Minimum direct gaps of crystals that contain tellurium

VASP calculations with r2SCAN gave the minimum direct gaps of the 11 crystals that contain tellurium tabulated below. The structures used here are those relaxed with PBEsol. The formula, not the calculation, gives the mean atomic mass.

```
crystal             mean atomic mass (u)  minimum direct gap (eV)
GeTeO4 (Cmmm)                       44.0                    1.903
K2TeCl6 (Fm-3m)                     46.5                    2.938
WTeO6 (P2_1/c)                      50.9                    2.288
Mg3Te2S (P3m1)                      60.0                    2.267
Na2CdSnTe4 (I-42m)                  98.4                    0.712
BaAl2Te4 (I422)                    100.2                    2.060
FeSbTe (P2_1/c)                    101.7                    0.562
MgCd4Te5 (I-4m2)                   111.2                    1.552
YAgTe2 (P-42_1m)                   113.0                    1.233
GaInTe5 (I-4)                      117.5                    1.053
LiAuTe4 (P2/c)                     119.1                    0.562
```

As a rule, the minimum direct gap is smaller where the mean atomic mass is higher. Against this, MgCd4Te5 has a higher mean atomic mass than Na2CdSnTe4 (111.2 u against 98.4 u) but a larger minimum direct gap (1.552 eV against 0.712 eV). Na2CdSnTe4 and BaAl2Te4 are close in mean atomic mass, at 98.4 u and 100.2 u, yet far apart in minimum direct gap, at 0.712 eV and 2.060 eV.